# Selenium vacancies: defect formation energy, maximum gap near the Fermi level and outward shift of the neighbours

What we had here were 8 selenium vacancies, and for each of them we calculated the defect formation energy, maximum gap near the Fermi level and outward shift of the neighbours with r2SCAN, using VASP.

| crystal | crystal structure | defect | defect formation energy (eV) | max. gap near the Fermi level (eV) | mean outward shift of neighbours (Å) |
|---|---|---|---|---|---|
| ZnCd3Se4 | P-43m | Se vacancy, cell of 31 atoms | 2.84 | 1.8 | -0.294 |
| MgZnSe2 | P3m1 | Se vacancy (site 4 of 6), cell of 35 atoms | 4.38 | 1.7 | -0.290 |
| CdSe | wurtzite | Se vacancy, cell of 35 atoms | 1.70 | 1.6 | -0.398 |
| ThSeO | P4/nmm | Se vacancy, cell of 23 atoms | 4.30 | 1.6 | -0.026 |
| ZnCd5Te3Se3 | Cm | Se vacancy (site 2 of 3), cell of 35 atoms | 2.94 | 1.2 | -0.246 |
| ZrSeO | P4/nmm | Se vacancy, cell of 23 atoms | 2.89 | 1.0 | -0.036 |
| Cu3PSe4 | Pmn2_1 | Se vacancy (site 3 of 3), cell of 31 atoms | 1.59 | 0.4 | 0.392 |
| CdCu2GeSe4 | I-42m | Se vacancy, cell of 31 atoms | 2.00 | 0.4 | 0.392 |

On the whole, outward shift of the neighbours and maximum gap near the Fermi level pulled in opposite directions here. Where the outward shift of the neighbours was larger, the maximum gap near the Fermi level was mostly smaller. Take the Se vacancy in MgZnSe2 and the Se vacancy in CdSe. The Se vacancy in MgZnSe2 had a larger outward shift of the neighbours (-0.290 Å vs. -0.398 Å) but a larger maximum gap near the Fermi level (1.7 eV vs. 1.6 eV), which went against the trend. We grouped together the 3 crystals that contain zinc. Their maximum gap near the Fermi level averaged 1.6 eV, while the other crystals averaged 1.0 eV.

All defects were taken as neutral, with energies referred to atoms exchanged with the pure elements.